Band gap and effective hole mass for a set of crystals that contain sulfur

We calculated the band gap and effective hole mass of 6 crystals that contain sulfur with rSCAN. The calculations used GPAW 26.7.0. The table gives the results. The structures come from an earlier relaxation with HSE06+D3. The column for mean atomic mass is derived from the formula rather than calculated. The results do not establish that all these crystals can be prepared. A number of them are known only in theory.

```
crystal      structure  band gap (eV)  mean atomic mass (u)  hole mass (mₑ)
Mg2In2Te2S3      P-3m1           1.57                  70.0            0.30
AlGePS            P3m1           1.29                  40.7            0.50
Mg2Al2Te2S3      P-3m1           2.65                  50.4            0.37
GaS               R-3m           2.12                  50.9            0.52
AlSnPS            P3m1           1.23                  52.2            0.50
AlSiPS            P3m1           1.42                  29.5            0.63
```

We find no clear link between effective hole mass and band gap in these crystals. Along AlSiPS 1.42 eV, AlGePS 1.29 eV, AlSnPS 1.23 eV, the band gap goes down at each step. The series differs in one element, which moves down its group. The band gap ranges from 1.23 eV for AlSnPS to 2.65 eV for Mg2Al2Te2S3. The mean band gap is 1.31 eV among the 3 crystals that contain phosphorus and 2.11 eV among the remaining ones.